For this report I calculated the Poisson's ratio, shear modulus, density and volume per atom of 10 crystals of space group Cmmm, using SevenNet-l3i5 in SevenNet 0.13.0, and the results are gathered in the table below. These results do not show whether all of the crystals can be made in practice, and some of them have only been proposed on paper.

\begin{tabular}{lrrrr}
\hline
crystal & Poisson's ratio & shear modulus (GPa) & density (g/cm³) & volume per atom (Å³) \\
\hline
TaNb & 0.46 & 14 & 12.4 & 18.30 \\
AlCu2B2 & 0.42 & 28 & 5.6 & 10.41 \\
ThLaPt4Si4 & 0.38 & 39 & 11.4 & 18.37 \\
IrRuO4 & 0.37 & 74 & 9.0 & 10.95 \\
AlCu2Ir & 0.36 & 59 & 10.7 & 13.40 \\
ZrHfN & 0.35 & 56 & 9.8 & 15.97 \\
LuTaO4 & 0.31 & 81 & 8.9 & 13.01 \\
Ba2SrNb3O9 & 0.31 & 74 & 6.2 & 14.13 \\
Ba3Zr2SnO9 & 0.25 & 89 & 6.3 & 15.15 \\
KLiTa2O6 & 0.21 & 98 & 6.6 & 12.71 \\
\hline
\end{tabular}

- Crystals whose Poisson's ratio is higher mostly turn out to have a lower shear modulus.
- IrRuO4 goes against this. Its Poisson's ratio is higher than that of ZrHfN (0.37 against 0.35), yet its shear modulus is higher (74 GPa against 56 GPa).
- Taking the 5 crystals that contain oxygen on their own gives a mean Poisson's ratio of 0.29, while the rest of the table averages 0.39.
- TaNb comes out with the highest Poisson's ratio in the table, 0.46, whilst KLiTa2O6 has the lowest Poisson's ratio, 0.21.